A table of bulk modulus, shear modulus and Fermi velocity for crystals that contain copper

The table below lists the bulk modulus, shear modulus and Fermi velocity of 12 crystals that contain copper. All values were calculated with LDA in GPAW.

```
crystal   structure  bulk modulus (GPa)  shear modulus (GPa)  mean Fermi velocity (×10⁵ m/s)
HfCu      CsCl type                 154                32.63                             2.8
TiAlCu         I4mm                 144                70.57                             3.0
AlCu3         Fm-3m                 165                40.15                            12.0
AlCuPt         Imm2                 200                67.57                             9.3
MgZnCu2     Heusler                 117                40.44                            12.4
NiCu2Hg      P4/mmm                 176                61.49                             6.0
HfZnCu2     Heusler                 162                49.60                             6.2
ZrZnCu2     Heusler                 154                49.51                             5.7
ScAlCu2     Heusler                 129                57.71                             5.7
MgCuPdSn      F-43m                 121                31.72                            11.2
AlNiCu         Imm2                 182                56.15                             6.4
TaGaCu2     Heusler                 192                30.35                             3.8
```

If we compare the shear modulus with the Fermi velocity, no clear pattern appears. Knowing one of them here does not tell us much about the other. Among these crystals, the Fermi velocity is highest for MgZnCu2, where it reaches 12.4 ×10⁵ m/s. It is lowest for HfCu, at 2.8 ×10⁵ m/s.